Below are minimum direct gaps for 15 crystals of three elements. The values come from PBE+D3(BJ) calculations run in Quantum ESPRESSO 7.5. Before these calculations, all structures had been relaxed with PBEsol. The formula alone gives the mean atomic mass. It is not an output of the calculations.

\begin{tabular}{lrr}
\hline
crystal & minimum direct gap (eV) & mean atomic mass (u) \\
\hline
Sr4Sb2O (I4/mmm) & 1.06 & 87 \\
Zn4CdS5 (R3m) & 1.66 & 53 \\
Al5As4P (I-4) & 1.89 & 47 \\
AlCuTe2 (I-42d) & 1.20 & 86 \\
SrZn3O4 (R-3m) & 1.60 & 43 \\
Ga4As3P (R3m) & 0.74 & 67 \\
Zn7Se3S4 (R3m) & 1.51 & 59 \\
CdSnO3 (R32) & 0.69 & 56 \\
GeSnO4 (P2\_1/c) & 1.00 & 43 \\
Al3GaSb4 (P-43m) & 0.73 & 80 \\
AlGa2Sb3 (I-4m2) & 0.41 & 89 \\
Al2AsP (Pmn2\_1) & 1.65 & 40 \\
SrCd3O4 (R-3m) & 0.63 & 61 \\
AlGa2N3 (P6\_3mc) & 2.54 & 35 \\
Si3GeO8 (Pmmm) & 3.96 & 24 \\
\hline
\end{tabular}

3.96 eV for Si3GeO8 is the largest minimum direct gap listed. The smallest is 0.41 eV, for AlGa2Sb3. Sorting by mean atomic mass brings out an inverse trend. A higher mean atomic mass generally means a smaller minimum direct gap. Against the trend, AlCuTe2 has a higher mean atomic mass than CdSnO3, 86 u against 56 u, and a minimum direct gap that is larger, 1.20 eV against 0.69 eV. Likewise, Sr4Sb2O does not follow the rule when set against SrCd3O4. Its mean atomic mass is higher (87 u against 61 u), but its minimum direct gap is larger (1.06 eV against 0.63 eV). Split the table into the 3 crystals that contain antimony and the rest. The mean minimum direct gap is 0.73 eV in the first group and 1.59 eV in the second.